**Calculated maximum zone-centre phonon frequency without LO shift, minimum optical phonon frequency, mean nearest-neighbour distance and bulk modulus for crystals of two elements**

The table below lists the maximum zone-centre phonon frequency without LO shift, minimum optical phonon frequency, mean nearest-neighbour distance and bulk modulus of 7 crystals of two elements, calculated with PBE+D3 in GPAW.

```
crystal,"max. phonon at Γ, no LO shift (cm⁻¹)",min. optical phonon at Γ (cm⁻¹),mean nearest-neighbour distance (Å),bulk modulus (GPa)
InAs,208.8,37,2.6495,53
InSb,173.1,28,2.8349,42
GaAs,263.9,53,2.4777,67
ZnTe,181.0,39,2.6381,49
ZnS,341.5,70,2.3302,79
InN,558.1,83,2.1676,129
AlAs,357.6,68,2.4668,71
```

The minimum optical phonon frequency and the mean nearest-neighbour distance put these crystals in opposite orders, all the way through.